The band gap, surface energy, mean nearest-neighbour distance and electron affinity of films that contain tin

For 11 films that contain tin we list here the band gap, surface energy, mean nearest-neighbour distance and electron affinity, which were obtained from calculations with PBEsol, carried out in GPAW.

| crystal | crystal structure | film | band gap (eV) | surface energy (J/m²) | mean nearest-neighbour distance (Å) | electron affinity (eV) |
|---|---|---|---|---|---|---|
| Sn2SeS3(110) | Imm2 | 5.2 Å | 1.034 | 0.35 | 2.50 | 4.68 |
| Sn4Pb2Te3Se3(110) | P2/m | 7.6 Å | 0.484 | 0.37 | 2.82 | 4.37 |
| Ge2SnPb(100) | Pmn2_1 | 4.4 Å | 0.246 | 0.57 | 2.66 | 4.22 |
| GeSnO4(010) | Cmmm | 6.6 Å | 1.335 | 1.00 | 1.93 | 6.38 |
| SnPb2Se3(100) | I4/mmm | 8.6 Å | 0.648 | 0.30 | 2.84 | 3.90 |
| Cs2SnF6(11-20) | P-3m1 | 6.3 Å | 5.503 | 0.25 | 2.17 | 2.20 |
| SnPbTe2(110) | P4/mmm | 6.4 Å | 0.708 | 0.18 | 2.93 | 3.43 |
| SnSeS(110) | Imma | 8.0 Å | 0.676 | 0.33 | 2.56 | 5.13 |
| ZnSnTeC(11-20) | R3m | 7.6 Å | 0.462 | 0.64 | 2.17 | 4.38 |
| CdSnAs2(110) | I-42d | 8.6 Å | 0.597 | 0.55 | 2.59 | 4.35 |
| HgSnN2(11-20) | P3m1 | 7.1 Å | 0.184 | 0.82 | 2.07 | 5.20 |

The largest electron affinity in the table belongs to GeSnO4(010) and the smallest to Cs2SnF6(11-20), the two values being 6.38 eV and 2.20 eV. A tendency can be seen between the two properties, in that a larger electron affinity usually comes with a higher surface energy. A departure from this tendency is seen for SnSeS(110) and Ge2SnPb(100). Of the two, SnSeS(110) has the larger electron affinity, 5.13 eV compared with 4.22 eV, whereas its surface energy, 0.33 J/m², is lower than the 0.57 J/m² of Ge2SnPb(100). The tendency is broken as well by Sn2SeS3(110) and CdSnAs2(110). Of the two, Sn2SeS3(110) has the larger electron affinity (4.68 eV against 4.35 eV), whereas its surface energy is lower: 0.35 J/m² for Sn2SeS3(110) and 0.55 J/m² for CdSnAs2(110). With respect to electron affinity, SnSeS(110) and HgSnN2(11-20) are almost alike, at 5.13 eV and 5.20 eV, yet the surface energy is 0.33 J/m² for the one and 0.82 J/m² for the other.